Table of bulk modulus and heat capacity at 300 K, crystals that contain sulfur

The table lists the bulk modulus and heat capacity at 300 K of 11 crystals that contain sulfur. All values were calculated with LDA in VASP.

```
crystal     structure  bulk modulus (GPa)  isobaric heat capacity at 300 K (J/(K·mol of atoms))
K4SeS          P4/mmm               22.03                                                 24.82
K2S      antifluorite               23.69                                                 24.63
Na2S     antifluorite               33.70                                                 24.01
Li2S     antifluorite               46.29                                                 20.94
Ba2SeS         P4/mmm               47.27                                                 24.62
NaYS2            R-3m               53.47                                                 23.55
SrS         rock salt               58.42                                                 23.91
CdS       zinc blende               68.19                                                 23.02
CdZnS2          P-4m2               76.30                                                 22.76
ZnS       zinc blende               85.60                                                 22.41
ScS         rock salt              118.92                                                 22.93
```

Of all entries, ScS shows the highest bulk modulus, 118.92 GPa. At the other end is K4SeS, with 22.03 GPa. In most cases, where the bulk modulus is higher, the heat capacity at 300 K is lower.

Not all pairs follow the trend. CdS has a higher bulk modulus than Li2S (68.19 GPa vs. 46.29 GPa). Its heat capacity at 300 K is higher, though: 23.02 J/(K·mol of atoms) vs. 20.94 J/(K·mol of atoms). Li2S 46.29 GPa, Na2S 33.70 GPa, K2S 23.69 GPa. Here one element moves down its group, and the bulk modulus falls each time.